**Calculated energy above the bulk, electron affinity and ionisation energy in sheets that contain tellurium**

Each row holds one of 11 sheets that contain tellurium. The columns give energy above the bulk, electron affinity and ionisation energy. The values come from calculations with LDA in CP2K.

| crystal | form | energy above the bulk (J/m²) | electron affinity (eV) | ionisation energy (eV) |
|---|---|---|---|---|
| GeTe | 2 layers | 0.137 | 4.76 | 4.779 |
| Bi2Sb2Te5S | 2 layers | 0.274 | 4.74 | 5.138 |
| Bi2Te2Se | single layer | 0.271 | 4.67 | 5.527 |
| In2TeSe | 2 layers | 0.182 | 4.50 | 5.290 |
| GaTe | 2 layers | 0.152 | 4.23 | 5.029 |
| MnBi2Te4 | single layer | 0.266 | 4.19 | 4.790 |
| MoTe2 | 3 layers | 0.253 | 4.12 | 4.908 |
| Al2TeSe | 2 layers | 0.145 | 3.99 | 5.398 |
| Ga5InTe6 | single layer | 0.156 | 3.97 | 5.471 |
| Ga3Te2Se | single layer | 0.174 | 3.79 | 5.258 |
| FeTe2C2N2 | single layer | 0.173 | 3.51 | 4.403 |

In this table the ionisation energy and the energy above the bulk show no clear relation. For GeTe the ionisation energy is 4.779 eV, close to the 4.790 eV of MnBi2Te4. The energy above the bulk of GeTe, 0.137 J/m², differs clearly from the 0.266 J/m² of MnBi2Te4.